## The mean nearest-neighbour distance, formation energy and bulk modulus of selected crystals of space group Pmn2_1, as calculated

What follows is a table of mean nearest-neighbour distance, formation energy and bulk modulus for 11 crystals of space group Pmn2_1, computed with SevenNet at the SevenNet-0 level.

```
crystal,mean nearest-neighbour distance (Å),formation energy (eV/atom),bulk modulus (GPa)
Cs3KP2O6F2,1.97,-2.4325,21.27
CoNiSiGe,2.33,-0.4179,162.31
Ni2SiGe,2.34,-0.4024,148.37
CoCuSiGe,2.35,-0.1597,147.04
CoPtSiGe,2.36,-0.4881,147.39
Al2SeS,2.37,-0.6992,18.43
FeAsI,2.45,-0.0538,117.40
PtRuRe2Si2,2.46,-0.2709,123.78
Pt2SiGe,2.46,-0.6089,135.78
Pd2SiGe,2.49,-0.5188,129.87
Mo2AsP,2.49,-0.5324,174.32
```

In this table, the bulk modulus and the formation energy show no clear relation to each other. Taken together, the 7 crystals in the table that contain silicon reach a mean bulk modulus of 142.08 GPa, while the others average 82.86 GPa.

Whether every crystal in this set can be made is not something these calculations reveal, and some of the structures exist only on paper.